For 9 crystals that contain silicon, the density, maximum zone-centre phonon frequency without LO shift and minimum optical phonon frequency were calculated with PET-OMat-S using UPET. The results are collected in the following table.

```
crystal      structure  density (g/cm³)  max. phonon at Γ, no LO shift (cm⁻¹)  min. optical phonon at Γ (cm⁻¹)
Cu3Pt3Si2         Pmmm            12.79                                296.80                           -44.90
Si4Ge7Pb3           Cm             5.62                                363.18                            23.79
Ni2Pd3PtSi3       Amm2             9.83                                382.77                            87.03
TaWSi3Ge          Amm2             9.88                                367.18                           127.51
MoSi2C3         P6_3mc             4.64                                789.29                            63.39
MgZrIr6Si4      P6/mmm            11.98                                506.18                          -117.21
MgSiSb2           P3m1             3.88                                325.59                            34.63
Sc2CoSiP4        P-6m2             3.07                                504.20                          -152.13
TiSiO4           I-4m2             3.74                                774.01                           237.97
```

Of the crystals in the table, TiSiO4 has the highest minimum optical phonon frequency at 237.97 cm⁻¹, and Sc2CoSiP4 the lowest at -152.13 cm⁻¹. No clear relation between the minimum optical phonon frequency and the maximum zone-centre phonon frequency without LO shift can be seen in this table. Negative entries in the phonon frequency table represent imaginary frequencies. Their presence means the structure is not stable in the form considered.